This table holds the calculated minimum direct gaps of 9 crystals that contain nitrogen. The calculations were done in VASP at the mBJ level. The structures used here come from an earlier relaxation with LDA. Keep in mind that the mean atomic mass comes from the chemical formula, not from the calculations.

| crystal | structure | minimum direct gap (eV) | mean atomic mass (u) |
|---|---|---|---|
| Cs2Cd3SN2 | P6/mmm | 0.978 | 82.9 |
| Cs2Zn3TeN2 | P6/mmm | 1.883 | 77.2 |
| Zr5SiN8 | I-4 | 2.087 | 42.6 |
| AgNO3 | R-3c | 2.222 | 34.0 |
| Al5InN6 | P3m1 | 2.354 | 27.8 |
| SiGe5N8 | I-4 | 3.906 | 35.9 |
| Al5InN6 | P-3m1 | 4.484 | 27.8 |
| AlN | wurtzite | 5.507 | 20.5 |
| NaNO3 | R-3c | 5.530 | 17.0 |

Of all crystals here, Cs2Cd3SN2 comes out with the smallest minimum direct gap, 0.978 eV. At the other end is NaNO3, with 5.530 eV. The minimum direct gap and the mean atomic mass tend to move in opposite directions: where the minimum direct gap is larger, the mean atomic mass is usually lower. This does not hold for SiGe5N8 and AgNO3. The minimum direct gap of SiGe5N8 is larger (3.906 eV against 2.222 eV), but its mean atomic mass of 35.9 u is higher than the 34.0 u of AgNO3.